Below are 14 point defects in crystals that contain oxygen. We calculated their gap between filled and empty levels and maximum atomic spin moment with PBE+U, using SIESTA. Structure relaxation was a separate step. It used another method, PBEsol.

```
crystal    crystal structure                                                              defect  gap between filled and empty levels (eV)  max. spin moment of an atom (μB)
ZrHfTi2O8                 Pm                                          In-doped, cell of 24 atoms                                     0.000                             0.155
Cu2O                   Pn-3m                                    H interstitial, cell of 25 atoms                                     0.018                             0.258
SrTiO3                P4/mmm  N-doped, +1.5% biaxial strain in the (001) plane, cell of 30 atoms                                     0.304                             0.662
NbVO5                     Cc                                                               10% N                                     0.613                             0.667
CaCO3                   R-3c                                                              25% Cu                                     1.819                             0.718
AlGaO3                    Cm                                          Ti-doped, cell of 30 atoms                                     0.819                             0.886
ZrTiO4                Pmc2_1                                   Ti interstitial, cell of 25 atoms                                     0.463                             1.141
K2NiO2                I4/mmm    H-doped, −1% biaxial strain in the (001) plane, cell of 25 atoms                                     1.069                             1.401
LuV4AgO12                P-1                           O vacancy (site 6 of 6), cell of 35 atoms                                     1.160                             1.869
CuAuO                   Cmme                                          Co-doped, cell of 24 atoms                                     0.000                             2.209
SrCaTi2O6               Cmcm                                                            12.5% Fe                                     0.000                             3.522
InFe3O6                   R3                           O vacancy (site 2 of 2), cell of 39 atoms                                     0.192                             4.168
Fe3PO7                   R3m                           O vacancy (2-fold site), cell of 32 atoms                                     0.000                             4.283
Li2MnSiO4              I-42m                           O vacancy (site 2 of 2), cell of 31 atoms                                     2.781                             4.720
```

The maximum atomic spin moment spans from 0.155 μB for In-doped ZrHfTi2O8 to 4.720 μB for the O vacancy in Li2MnSiO4. The gap between filled and empty levels does not tell you much about the maximum atomic spin moment here. We see no clear trend.